Minimum direct gap, volume per atom and estimated Vickers hardness of crystals of space group R3m

This table gives calculated minimum direct gap, volume per atom and estimated Vickers hardness for 11 crystals of space group R3m. The calculations used LDA and were run in CP2K 2026.2.

```
crystal    minimum direct gap (eV)  volume per atom (Å³)  estimated Vickers hardness (GPa)
GaBN2                          3.5                   8.4                                21
AlBAs2                         0.7                  17.7                                10
SiGe9                          0.4                  21.6                                 9
Ga7AsP6                        1.2                  20.1                                 8
Si7Sn3                         0.3                  23.2                                 8
Al2AsP                         2.2                  21.1                                 7
Al4As3P                        2.1                  21.7                                 7
AlGaSbAs                       0.5                  25.3                                 6
AlInAs2                        0.5                  24.9                                 5
Al4Sb3As                       0.5                  26.8                                 5
AlIn3Sb3P                      0.3                  29.9                                 4
```

Ordering the crystals by rising volume per atom puts them roughly in order of falling estimated Vickers hardness. The tendency does not hold for Si7Sn3 and Al2AsP. With 23.2 Å³, Si7Sn3 has a larger volume per atom than Al2AsP (21.1 Å³), while its estimated Vickers hardness, 8 GPa, is higher than that of Al2AsP (7 GPa).

GaBN2 has the highest estimated Vickers hardness in the table, at 21 GPa. AlIn3Sb3P has the lowest estimated Vickers hardness, at 4 GPa. The mean estimated Vickers hardness is 6 GPa among the 7 crystals that contain aluminium and 12 GPa among the others.